### Elastic constant C33 and bulk modulus for a set of crystals that contain zirconium

The following table covers 14 crystals that contain zirconium. The elastic constant C33 and bulk modulus given there were calculated in UPET 0.3.1 with PET-OMat-S.

| crystal | C33 (GPa) | bulk modulus (GPa) |
|---|---|---|
| ZrTa2N3 (P-6) | 575.40 | 269 |
| Zr7HfN8 (I4/mmm) | 489.95 | 240 |
| ZrTi2VN4 (P4/mmm) | 462.49 | 249 |
| ZrVRuN3 (P-6) | 447.11 | 234 |
| ZrHfTiN3 (I4mm) | 436.21 | 249 |
| ZrTiC2 (P-3m1) | 427.49 | 226 |
| Zr3TaN4 (R-3m) | 372.45 | 258 |
| ZrTaNbN3 (P3m1) | 334.29 | 282 |
| CaZrCo10 (P6/mmm) | 257.19 | 137 |
| Zr2FeNi3 (R-3m) | 254.36 | 127 |
| ZrCoSi2 (P4/mmm) | 218.99 | 133 |
| Zr4ZnAlC2 (P-6m2) | 171.72 | 108 |
| Ba2Zr2Ge3O12 (R-3) | 116.74 | 106 |
| Mg2ZrVS6 (R3) | 106.67 | 71 |

The elastic constant C33 and the bulk modulus tend to rise together: crystals with a higher elastic constant C33 mostly show a higher bulk modulus. This does not hold for Zr7HfN8 and ZrTaNbN3. The elastic constant C33 of Zr7HfN8 is higher, at 489.95 GPa against 334.29 GPa, but its bulk modulus is lower, at 240 GPa against 282 GPa. Taking separately the 7 crystals that contain nitrogen, I find a mean elastic constant C33 of 445.41 GPa, compared with 221.88 GPa for the other crystals.